# Density of states near the Fermi level and work function for a set of films with (100) faces

Table contents: density of states near the Fermi level and work function of 16 films with (100) faces, from PBEsol calculations performed with SIESTA 5.4.2. Geometries were taken from a preceding PBE relaxation.

```
crystal,crystal structure,film,DOS within 0.2 eV of the Fermi level (states/eV per atom),work function (eV)
LaNiBN(100),P4/nmm,5.6 Å,0.503,2.665
LaZnNiSi(100),Cmmm,10.4 Å,0.625,3.277
TaW(100),Cmmm,8.1 Å,1.048,3.336
TaVN2(100),Imm2,4.3 Å,1.074,3.711
Ti5C2N3(100),C2/m,13.1 Å,0.445,3.839
HfTiSi2Ge2(100),C2,6.6 Å,0.592,4.058
HfNiSi2(100),Pmn2_1,5.8 Å,0.605,4.195
BaCoNiAs2(100),I-4m2,4.0 Å,0.785,4.217
TiCu2Mo(100),Pmn2_1,8.8 Å,0.902,4.332
Ta4Mo2SiC5(100),–,"10 Å, Mo at the surface",0.373,4.338
NbNi2Ge(100),Pmmn,6.0 Å,0.974,4.396
TiPt2Mo(100),–,"9 Å, Ti at the surface",1.195,4.415
TiNiSi(100),Pnma,12.3 Å,0.606,4.567
NbVO4(100),I-4m2,3.9 Å,0.478,4.609
TaNi3(100),Pmmn,8.5 Å,0.702,4.723
TiAu3(100),I4/mmm,8.5 Å,0.724,4.744
```

Density of states near the Fermi level and work function show no systematic correlation here. For the subset of 5 crystals that contain silicon, the mean density of states near the Fermi level is 0.560 states/eV per atom. For the remaining crystals it is 0.803 states/eV per atom. TiPt2Mo(100) has the highest density of states near the Fermi level in the table (1.195 states/eV per atom), and Ta4Mo2SiC5(100) has the lowest density of states near the Fermi level (0.373 states/eV per atom).